# Computed formation energies across crystals that contain titanium

For 18 crystals that contain titanium, we calculated the formation energies with PBE as implemented in VASP. The column for mean atomic mass is derived from the formula, not from the calculations.

| crystal | structure | formation energy (eV/atom) | mean atomic mass (u) |
|---|---|---|---|
| TiVO4 | Pmn2_1 | −2.687 | 27.1 |
| Sc2TiGeO7 | Cmc2_1 | −2.727 | 29.3 |
| Zr2TiO6 | Immm | −3.154 | 36.3 |
| Sr2ZrTiO6 | P4/mcc | −3.216 | 41.0 |
| ZrTiS3O | Amm2 | −1.684 | 41.9 |
| Ti2NbVSi4 | Pmm2 | −0.408 | 44.0 |
| TiNbAl2Co4 | R-3m | −0.531 | 53.8 |
| TiWSi4 | F222 | −0.425 | 57.3 |
| ZrTiCr4 | P-3m1 | −0.041 | 57.8 |
| TiNiGe | P4/nmm | −0.628 | 59.7 |
| Ti2SiSn | Pmn2_1 | −0.372 | 60.6 |
| Ti2PI | P-6m2 | −0.652 | 63.4 |
| TiSi2Ge4Sn | P222_1 | 0.200 | 64.2 |
| ZrTiPb2O6 | I4mm | −2.407 | 64.9 |
| Ti2Mn2CdGe7 | I-4m2 | −0.090 | 68.9 |
| TiMo | R-3m | 0.176 | 71.9 |
| TiCo6Si3Pb3 | P3m1 | 0.068 | 85.2 |
| TiTa3 | Cmmm | 0.042 | 147.7 |

On the whole, the mean atomic mass and the formation energy rise together, with a higher mean atomic mass mostly matching a higher formation energy. The tendency does not hold for ZrTiPb2O6 and Ti2NbVSi4. Although ZrTiPb2O6 has a higher mean atomic mass, 64.9 u compared with 44.0 u, its formation energy of −2.407 eV/atom is lower than the −0.408 eV/atom of Ti2NbVSi4. The formation energy is highest for TiSi2Ge4Sn and lowest for Sr2ZrTiO6.